Maximum zone-centre phonon frequency without LO shift and basal-plane Drude plasma energy across crystals of space group R-3m

Each row is one of 8 crystals of space group R-3m. The columns give maximum zone-centre phonon frequency without LO shift and basal-plane Drude plasma energy. Every value was calculated with PBEsol, using the unnamed code.

\begin{tabular}{lrr}
\hline
crystal & max. phonon at Γ, no LO shift (cm⁻¹) & basal-plane Drude plasma energy (eV) \\
\hline
Sc2AsS & 307.7 & 4.862 \\
TaSiB2 & 601.8 & 6.405 \\
Sc2AsSe & 263.0 & 4.943 \\
Ta2Re3 & 199.8 & 6.352 \\
CaSi2 & 418.6 & 2.170 \\
Sc2AsO & 346.4 & 4.034 \\
TaVC2 & 717.6 & 5.638 \\
CoPdO2 & 687.2 & 4.368 \\
\hline
\end{tabular}

For basal-plane Drude plasma energy, TaSiB2 leads with 6.405 eV. CaSi2 comes last with 2.170 eV. Knowing the maximum zone-centre phonon frequency without LO shift of a crystal here says little about its basal-plane Drude plasma energy.